So we have 9 sheets that contain molybdenum. For each, the table shows the mean nearest-neighbour distance, energy above the bulk and electron affinity, calculated with rev-vdW-DF2. The code was CP2K.

```
crystal            form  mean nearest-neighbour distance (Å)  energy above the bulk (J/m²)  electron affinity (eV)
MoO3           2 layers                               1.7769                           0.3                    6.96
MoS2           4 layers                               2.4133                           0.5                    4.38
WMoS4          2 layers                               2.4103                           0.5                    4.18
W2MoSe2S4  single layer                               2.4406                           0.4                    4.00
MoTe2          2 layers                               2.7540                           0.4                    3.97
MoSe2          2 layers                               2.5487                           0.4                    3.95
WMoTe4         3 layers                               2.7549                           0.4                    3.93
WMoTe3S    single layer                               2.5928                           0.3                    3.90
WMoSe3S        2 layers                               2.4786                           0.4                    3.76
```

The electron affinity and the mean nearest-neighbour distance mostly pull in opposite directions. The crystals with the larger electron affinity tend to have the smaller mean nearest-neighbour distance. But look at MoTe2 and WMoSe3S. MoTe2 has the larger electron affinity, 3.97 eV against 3.76 eV. Yet its mean nearest-neighbour distance is larger: 2.7540 Å against 2.4786 Å.